For 6 crystals of space group P422 that contain selenium, density, formation energy and lattice parameter a were computed at the PBE level using GPAW 26.7.0 and are summarized in the table.

| crystal | density (g/cm³) | formation energy (eV/atom) | a (Å) |
|---|---|---|---|
| ZrMoSe8 | 5.8 | -0.542 | 5.956 |
| TaVSe8 | 6.4 | -0.446 | 5.921 |
| ZrWSe8 | 6.4 | -0.497 | 5.979 |
| TaNbSe8 | 6.5 | -0.527 | 5.988 |
| HfWSe8 | 7.1 | -0.473 | 5.974 |
| TaWSe8 | 7.2 | -0.341 | 6.003 |

Among the listed crystals, lattice parameter a is largest for TaWSe8 (6.003 Å) and smallest for TaVSe8 (5.921 Å). Crystals with a higher density tend to have a larger lattice parameter a.

Compared with ZrMoSe8, TaVSe8 has a higher density (6.4 g/cm³ against 5.8 g/cm³), while its lattice parameter a is smaller (5.921 Å against 5.956 Å). Mean lattice parameter a: 5.985 Å for the 3 crystals that contain tungsten, 5.955 Å for the rest.